### A table of band gap and formation energy for crystals that contain selenium

The values in the table below are the band gap and formation energy of 13 crystals that contain selenium, calculated with PBEsol using Quantum ESPRESSO. The mean atomic mass is listed only for reference, since it follows from the formula rather than from the calculations.

```
crystal               band gap (eV)  formation energy (eV/atom)  mean atomic mass (u)
Fe4Se3S3 (R32)                  0.0                     -0.4417                    56
Zn2SeS (Pmn2_1)                 1.5                     -0.7321                    60
MgZnSe2 (Pmc2_1)                1.8                     -0.9240                    62
MgSc4MnSe8 (F-43m)              0.5                     -1.4408                    64
Rb2Se (antifluorite)            1.8                     -1.0580                    83
Zn2TeSe (R-3m)                  0.0                     -0.2675                    84
Zn3Te2Se (C222)                 1.1                     -0.4641                    88
Cd4Se3S (Pm-3m)                 0.0                     -0.4725                    90
NbAg3Se4 (P-43m)                1.4                     -0.3829                    92
Ge4PbTe2Se3 (R3m)               0.3                     -0.2206                    99
Ge2Pb3Se5 (R-3m)                0.0                     -0.3993                   116
Hg5TeSeS3 (Imm2)                0.0                     -0.1543                   131
InAu3Se2 (Pmma)                 0.0                      0.0756                   144
```

The formation energy follows the mean atomic mass fairly well, in the sense that crystals whose mean atomic mass is higher mostly have a higher formation energy too. Rb2Se and Fe4Se3S3 go against the trend. With a mean atomic mass of 83 u, Rb2Se lies above Fe4Se3S3 at 56 u, while its formation energy is lower, at -1.0580 eV/atom against -0.4417 eV/atom. MgSc4MnSe8 is likewise out of line when set next to Zn2SeS. It has the higher mean atomic mass of the two (64 u, against 60 u for Zn2SeS), while its formation energy of -1.4408 eV/atom is lower than the -0.7321 eV/atom found for Zn2SeS. The highest formation energy belongs to InAu3Se2 and the lowest formation energy belongs to MgSc4MnSe8, with values of 0.0756 eV/atom and -1.4408 eV/atom. The mean formation energy is -0.2766 eV/atom for the 4 crystals that contain tellurium and -0.6417 eV/atom for all the others.